Calculated lattice parameter a and lattice thermal conductivity at 300 K of crystals of space group I-4m2 that contain phosphorus

In this example we look at 8 crystals of space group I-4m2 that contain phosphorus. For each of them the table gives the lattice parameter a and lattice thermal conductivity at 300 K, all calculated with PET-OMAD-S using UPET 0.3.1.

| crystal | a (Å) | lattice thermal conductivity at 300 K (W/(m K)) |
|---|---|---|
| B3PN2 | 2.7452 | 199 |
| Al2BP3 | 3.5867 | 49 |
| AlGa2P3 | 3.8544 | 43 |
| Al3As2P | 3.9661 | 41 |
| AlIn2P3 | 4.0528 | 29 |
| Al2GaAs2P | 3.9634 | 26 |
| AlGa2SbP2 | 3.9954 | 18 |
| AlIn2SbP2 | 4.1724 | 10 |

Reading down the column, we find that the lattice thermal conductivity at 300 K is highest for B3PN2, at 199 W/(m K), and lowest for AlIn2SbP2, at 10 W/(m K). The lattice parameter a and the lattice thermal conductivity at 300 K generally move in opposite directions here: where the lattice parameter a is larger, the lattice thermal conductivity at 300 K is usually lower. An exception can be found in Al3As2P and Al2GaAs2P. With 3.9661 Å, Al3As2P has a larger lattice parameter a than Al2GaAs2P with 3.9634 Å, yet its lattice thermal conductivity at 300 K (41 W/(m K)) is higher than the lattice thermal conductivity at 300 K of Al2GaAs2P (26 W/(m K)).